The table below lists the formation energy, density and band gap of 11 crystals that contain nitrogen, all calculated with rVV10 in the unnamed code.

| crystal | formation energy (eV/atom) | density (g/cm³) | band gap (eV) |
|---|---|---|---|
| H3C4S2NO (P-1) | -0.223 | 1.8 | 1.029 |
| ZnGe4PbN2 (P-6m2) | 0.340 | 6.7 | 0.000 |
| BaPbNCl (Pmm2) | -0.711 | 5.9 | 0.000 |
| Fe2As2Br3N3 (P1) | 0.021 | 4.1 | 0.352 |
| W2N3 (P6_3/mmc) | -0.140 | 11.8 | 0.000 |
| ZnSi4PbN2 (P-6m2) | 0.223 | 5.0 | 0.000 |
| H5C4SNO4 (P-1) | -0.530 | 1.8 | 3.456 |
| Ti4ZnPbN2 (P-6m2) | -0.944 | 7.0 | 0.000 |
| H3Se2C4NO (P-1) | -0.099 | 2.8 | 0.510 |
| Al3BSb2N2 (Pm) | -0.300 | 4.3 | 0.000 |
| Te2H3C4NO (P-1) | -0.010 | 3.5 | 0.000 |

Split the table by whether the crystals contain carbon: the 4 that do average 2.5 g/cm³ in density, the others 6.4 g/cm³. As a rule, a larger band gap goes along with a lower density in this table, though it doesn't hold for every pair. Fe2As2Br3N3 and Te2H3C4NO go against it. The band gap of Fe2As2Br3N3 is larger than that of Te2H3C4NO (0.352 eV and 0.000 eV), but the density of Fe2As2Br3N3 is higher: 4.1 g/cm³ compared with 3.5 g/cm³.